# Calculated formation energy, density and mean nearest-neighbour distance of crystals that contain scandium

For this exercise I calculated the formation energy, density and mean nearest-neighbour distance of 13 crystals that contain scandium with SevenNet-l3i5, running SevenNet, and collected the results in the table below. Unlike the other columns, the mean atomic mass needs no calculation beyond the formula.

\begin{tabular}{lrrrrr}
\hline
crystal & structure & mean atomic mass (u) & formation energy (eV/atom) & density (g/cm³) & mean nearest-neighbour distance (Å) \\
\hline
La2ScAlO6 & P4/mcc & 45 & -3.37 & 6.03 & 2.0635 \\
LuScSi2O7 & C2 & 35 & -3.22 & 4.79 & 1.7355 \\
ScPO4 & I4\_1/amd & 23 & -2.90 & 3.59 & 1.6574 \\
ScCuF4 & R-3m & 31 & -2.84 & 4.20 & 2.1551 \\
ScNbO4 & P-4m2 & 34 & -2.84 & 5.11 & 2.0255 \\
ScInO3 & P3m1 & 42 & -2.42 & 5.63 & 2.1370 \\
Sc3AlN4 & R-3m & 27 & -1.72 & 4.21 & 2.1910 \\
YSc4GaN6 & C2 & 35 & -1.54 & 4.91 & 2.2203 \\
Sc3GaN4 & Pm-3m & 33 & -1.45 & 4.82 & 2.2389 \\
CsScTeSe & Pmm2 & 96 & -1.26 & 3.54 & 2.8885 \\
KScAg4O4 & I-4m2 & 58 & -0.92 & 5.89 & 2.1090 \\
ScNbSiGe & Pmc2\_1 & 60 & -0.64 & 5.76 & 2.5773 \\
Sc2AlBi3 & P-6m2 & 124 & -0.30 & 7.34 & 3.0199 \\
\hline
\end{tabular}

The mean nearest-neighbour distance ranges from 1.6574 Å for ScPO4 up to 3.0199 Å for Sc2AlBi3. On the whole, formation energy rises with mean nearest-neighbour distance in this table, though not in every case. Not every pair fits. The formation energy of Sc3AlN4 is lower than that of KScAg4O4 (-1.72 eV/atom against -0.92 eV/atom), although the mean nearest-neighbour distance of Sc3AlN4 is larger (2.1910 Å against 2.1090 Å). With mean nearest-neighbour distance values of 2.1370 Å and 2.1090 Å, ScInO3 and KScAg4O4 are hard to tell apart by mean nearest-neighbour distance. Their formation energy separates them clearly, -2.42 eV/atom against -0.92 eV/atom.

Whether all of these crystals can be made is not something these calculations show. Some of them exist only on paper.